For 14 crystals that contain zirconium, the refractive index and formation energy given below were obtained from PBE calculations performed in Quantum ESPRESSO.

```
crystal           structure  long-wavelength refractive index  formation energy (eV/atom)
ZrHfSi2O8             I-4m2                              2.00                       −3.13
Y2Zr2O7               Fd-3m                              2.17                       −3.48
ZrHfO4                 Cmmm                              2.19                       −3.46
ZrHfO4                P-4m2                              2.28                       −3.43
Sr2ZrTiO6             Fm-3m                              2.30                       −3.20
ZrHfTi2O8              C222                              2.33                       −3.24
ZrO2                 Pca2_1                              2.33                       −3.41
ZrO2               P4_2/nmc                              2.34                       −3.40
Ba2ZrTiO6             Fm-3m                              2.37                       −3.19
ZrSi4GeN8               I-4                              2.38                       −0.82
ZrTi3O8               P-4m2                              2.46                       −3.11
ZrTiO4                 Cmmm                              2.53                       −3.14
PbZrO3     cubic perovskite                              2.61                       −2.41
ZrPtSi         half-Heusler                              4.04                       −1.03
```

For the majority of entries, a higher formation energy is accompanied by a higher refractive index. Comparing ZrHfSi2O8 with ZrO2 (Pca2_1) gives a counterexample. The formation energy of ZrHfSi2O8 (−3.13 eV/atom) exceeds that of ZrO2 (Pca2_1) (−3.41 eV/atom), while the refractive index of ZrHfSi2O8 (2.00) is lower than that of ZrO2 (Pca2_1) (2.33). The refractive index ranges from 2.00 for ZrHfSi2O8 to 4.04 for ZrPtSi. A mean refractive index of 2.81 is found for the 3 crystals that contain silicon, against 2.36 for the rest.